**Density and minimum direct gap across crystals that contain oxygen**

For 10 crystals that contain oxygen, I ran WC calculations in GPAW and collected the density and minimum direct gap in the table below. The mean atomic mass column needs no calculation, since it is fixed by the formula.

| crystal | structure | density (g/cm³) | minimum direct gap (eV) | mean atomic mass (u) |
|---|---|---|---|---|
| PbTiO3 | P4mm | 7.983 | 2.2 | 61 |
| Y2Hf2O7 | Fd-3m | 7.620 | 3.0 | 59 |
| Zr3HfO8 | P-4m2 | 7.298 | 4.1 | 48 |
| LaGaO3 | cubic perovskite | 7.201 | 3.5 | 51 |
| SnO2 | I4_1/amd | 6.098 | 2.0 | 50 |
| ScGa2InO6 | R3 | 5.960 | 2.8 | 40 |
| YScO3 | P3m1 | 5.018 | 4.1 | 36 |
| BAsO4 | I-4 | 3.558 | 4.9 | 25 |
| Li3BrO | Pm-3m | 3.087 | 4.3 | 23 |
| AlPO4 | I-4 | 2.130 | 5.8 | 20 |

- The mean atomic mass and the minimum direct gap tend to move in opposite directions in this table.
- An exception to this is Y2Hf2O7 compared with SnO2. Its mean atomic mass is higher (59 u against 50 u), and still its minimum direct gap (3.0 eV) is larger than that of SnO2 (2.0 eV).
- Of all entries, AlPO4 has the largest minimum direct gap (5.8 eV), while the minimum direct gap of SnO2 is smallest (2.0 eV).